### Table of change in volume per atom, distance to the site's neighbours and substitution energy: tin-doped crystals

This table holds the change in volume per atom, distance to the site's neighbours and substitution energy of 16 tin-doped crystals. All values were computed in SevenNet 0.13.0 at the SevenNet-l3i5 level.

| crystal | crystal structure | defect | change in volume (%) | mean distance to neighbours (Å) | substitution energy (eV) |
|---|---|---|---|---|---|
| Al5GaN6 | Cm | Sn-doped, cell of 24 atoms | 4.68 | 2.16 | 4.609 |
| MgZnO2 | Pm | Sn-doped, cell of 24 atoms | 4.11 | 2.27 | 3.936 |
| LiAlS2 | P3m1 | Sn-doped, cell of 36 atoms | 2.61 | 2.73 | 1.713 |
| SiN2 | Pa-3 | Sn-doped, cell of 48 atoms | 2.36 | 2.10 | 4.252 |
| Hf2TiMoSi4 | Pm | Sn-doped, cell of 32 atoms | 2.25 | 2.75 | 2.163 |
| AlInTe3 | R-3 | Sn-doped, cell of 30 atoms | 1.93 | 3.03 | 0.608 |
| BaCu4As2 | R-3m | Sn-doped, cell of 28 atoms | 1.86 | 2.69 | 0.505 |
| Ga7Te10 | R32 | Sn-doped, cell of 34 atoms | 1.75 | 2.86 | 0.438 |
| Hf2TaNbN4 | P-6m2 | Sn-doped, cell of 32 atoms | 1.28 | 2.41 | 5.675 |
| TiNbCo4 | F-43m | Sn-doped, cell of 24 atoms | 1.25 | 2.86 | 0.250 |
| GaAlP2 | R3m | Sn-doped, +4.5% biaxial strain in the (0001) plane, cell of 28 atoms | 1.23 | 2.66 | 1.584 |
| TiSi2 | Fddd | Sn-doped, +2.4% biaxial strain in the (001) plane, cell of 36 atoms | 1.08 | 2.81 | 0.903 |
| MgB2 | P6/mmm | Sn-doped, cell of 72 atoms | 0.71 | 2.52 | 1.486 |
| AlGaSbAs | Pmm2 | Sn-doped, −3% biaxial strain in the (001) plane, cell of 32 atoms | 0.24 | 2.65 | 0.496 |
| AlGaInAs3 | P3m1 | Sn-doped, cell of 24 atoms | 0.23 | 2.66 | 0.450 |
| ZrTi2H3 | Ama2 | Sn-doped, cell of 24 atoms | −1.50 | 2.97 | 0.006 |

In most cases a crystal whose distance to the site's neighbours is larger than another's has a substitution energy that is lower. One case against the tendency: Sn-doped Hf2TiMoSi4 has a distance to the site's neighbours of 2.75 Å and Sn-doped AlGaSbAs one of 2.65 Å, but the substitution energy of Sn-doped Hf2TiMoSi4 (2.163 eV) is higher than that of Sn-doped AlGaSbAs (0.496 eV). Sn-doped TiSi2 and Sn-doped AlGaInAs3 also go against the trend. Sn-doped TiSi2 has the larger distance to the site's neighbours (2.81 Å against 2.66 Å), yet its substitution energy is higher (0.903 eV against 0.450 eV). Of the crystals in the table, Sn-doped AlInTe3 has the largest distance to the site's neighbours, 3.03 Å, and Sn-doped SiN2 the smallest, 2.10 Å. Taking only the 3 crystals that contain nitrogen, the mean distance to the site's neighbours comes to 2.22 Å, against 2.73 Å for the remaining ones.

Defect energies are given for neutral defects, with atoms exchanged with the pure elements.